Here we have 9 crystals of two elements. Their density and volume per atom were computed with MACE-MPA-0+D3(BJ), using MACE 0.3.16. Unlike the other columns, the mean atomic mass needs no calculation, since the formula fixes it.

| crystal | structure | mean atomic mass (u) | density (g/cm³) | volume per atom (Å³) |
|---|---|---|---|---|
| HfTe5 | Cmcm | 136.08 | 6.966 | 32.439 |
| Sb2Te3 | C2/m | 125.26 | 6.769 | 30.730 |
| AgI | P4/nmm | 117.39 | 6.449 | 30.226 |
| SnSe2 | CdI2 type | 92.22 | 5.942 | 25.770 |
| CdBr2 | R-3m | 90.74 | 5.278 | 28.550 |
| ZnS | rock salt | 48.72 | 5.109 | 15.835 |
| ZnO | Pm-3n | 40.69 | 4.513 | 14.971 |
| GeS2 | P4_2/nmc | 45.58 | 3.443 | 21.981 |
| GeS2 | P3_221 | 45.58 | 3.375 | 22.428 |

The mean atomic mass and the density tend to go up together: where the mean atomic mass is higher, the density is mostly higher as well. The tendency does not hold for GeS2 (P3_221) compared with ZnO. Although the mean atomic mass of GeS2 (P3_221) is higher, at 45.58 u against 40.69 u, its density of 3.375 g/cm³ is lower than the 4.513 g/cm³ of ZnO. The volume per atom is 22.428 Å³ for GeS2 (P3_221) and 14.971 Å³ for ZnO. This extra room is what makes GeS2 (P3_221) the less dense crystal, despite its heavier atoms. Averaged over the 3 crystals that contain sulfur, the density is 3.976 g/cm³, compared with 5.986 g/cm³ for the rest.